**Results for crystals of space group P6_3/mmc: density and volume per atom**

The following table holds calculated values of the density and volume per atom for 12 crystals of space group P6_3/mmc. The calculations were done with PBE in the unnamed code. No calculation was needed for the mean atomic mass, since it follows from the formula.

```
crystal   density (g/cm³)  mean atomic mass (u)  volume per atom (Å³)
RhIr2                18.7                   162                  14.4
Ta2Ru                15.2                   154                  16.9
ScGaOs               10.1                   102                  16.6
Mn3Sn                 8.8                    71                  13.4
PbH2                  8.1                    70                  14.3
Ru2SiGe3              6.7                    75                  18.5
BSe                   5.6                    45                  13.2
NbTe3                 5.5                   119                  35.7
GaB2                  4.5                    30                  11.1
Si3C2                 3.4                    22                  10.5
Ca2C                  2.0                    31                  25.8
MgH                   1.7                    13                  12.7
```

The mean atomic mass and the density broadly rise together: the crystals with a higher mean atomic mass mostly have a higher density. An exception is seen with NbTe3 and Mn3Sn: NbTe3 has the higher mean atomic mass (119 u against 71 u), yet its density (5.5 g/cm³) is lower than that of Mn3Sn (8.8 g/cm³). The heavier atoms of NbTe3 would by themselves give a higher density. This is outweighed, however, by a volume per atom of 35.7 Å³, against 13.4 Å³ for Mn3Sn, and since density is mean atomic mass divided by volume per atom, NbTe3 ends up the less dense of the two. As is usual for PBE, the volumes are expected to be slightly larger than measured, and the densities accordingly slightly too low.